Films that contain zinc and their band gap and mean nearest-neighbour distance

Each row is one of 11 films that contain zinc. The columns give the band gap and mean nearest-neighbour distance. These are calculated values (PBE, GPAW 26.7.0).

| crystal | crystal structure | film | band gap (eV) | mean nearest-neighbour distance (Å) |
|---|---|---|---|---|
| ZnSnAsP(11-20) | R3m | 8.3 Å | 0.37 | 2.4677 |
| Li3ZnSn(11-20) | R3m | 4.6 Å | 0.00 | 2.7131 |
| LiZn(111) | Fd-3m | 3.6 Å | 0.00 | 2.5712 |
| ZnO(110) | rock salt | 10.7 Å | 0.00 | 2.0929 |
| Li3Zn2Al5(110) | – | 11 Å, Zn at the surface | 0.00 | 2.7251 |
| ZnF2(110) | rutile | 13.6 Å | 3.04 | 2.0191 |
| Li2ZnSi3(11-20) | P3m1 | 8.1 Å | 0.00 | 2.4847 |
| BaZn2Ga2(100) | P4/nmm | 9.0 Å | 0.00 | 2.7960 |
| ZnS(10-10) | wurtzite | 6.7 Å | 2.34 | 2.2720 |
| ZnGeSeC(11-20) | R3m | 5.3 Å | 0.32 | 2.0001 |
| MgZnO2(11-20) | R3m | 8.2 Å | 1.91 | 1.9367 |

BaZn2Ga2(100) has the largest mean nearest-neighbour distance in the table, with 2.7960 Å. MgZnO2(11-20) has the smallest mean nearest-neighbour distance, with 1.9367 Å. Crystals with a larger mean nearest-neighbour distance tend to have a smaller band gap. Take ZnS(10-10) and ZnGeSeC(11-20). The mean nearest-neighbour distance of ZnS(10-10) is larger (2.2720 Å vs. 2.0001 Å), but its band gap is larger (2.34 eV vs. 0.32 eV). This goes against the trend. The mean nearest-neighbour distance of ZnF2(110) is 2.0191 Å. That of ZnGeSeC(11-20) is 2.0001 Å, almost the same. Still, their band gap values differ clearly: 3.04 eV and 0.32 eV.